## Computed mean nearest-neighbour distances across crystals that contain oxygen

The table below lists the mean nearest-neighbour distances of 16 crystals that contain oxygen, calculated with PET-OMat-S in UPET. No calculation is behind the mean atomic mass. It is fixed by the formula.

```
crystal    structure  mean atomic mass (u)  mean nearest-neighbour distance (Å)
PbO2            Pbcn                    80                                 2.18
Ag4WO4        I4/mmm                    75                                 2.13
ZrNbPb2O6     P4/mmm                    69                                 2.23
Ba3MoO6         C2/m                    60                                 2.17
In2O3           Fdd2                    56                                 2.13
W2SiGeO8       P-4m2                    50                                 1.77
BaCoO3      P6_3/mmc                    49                                 2.08
CuRh2O4       spinel                    48                                 2.03
GdVO4       I4_1/amd                    45                                 1.84
TiSn3O8         Immm                    44                                 2.03
Mn3TeO6          R-3                    39                                 2.02
Mn2ZnO4         Imma                    34                                 1.99
Co2SiO4       spinel                    30                                 1.80
MnO2        I4_1/amd                    29                                 1.92
MgTi2NiO6         R3                    27                                 1.91
Sc2AlFeO6      Fm-3m                    27                                 1.98
```

- By and large, mean nearest-neighbour distance increases along with mean atomic mass across these crystals.
- One exception: W2SiGeO8 has the higher mean atomic mass (50 u against 34 u for Mn2ZnO4), yet its mean nearest-neighbour distance (1.77 Å) is smaller than that of Mn2ZnO4 (1.99 Å).
- The same break in the pattern appears for GdVO4 and Sc2AlFeO6. GdVO4's mean atomic mass is higher, at 45 u against 27 u, whereas GdVO4's mean nearest-neighbour distance is smaller, at 1.84 Å against 1.98 Å.
- Mean nearest-neighbour distance ranges from 1.77 Å for W2SiGeO8 up to 2.23 Å for ZrNbPb2O6.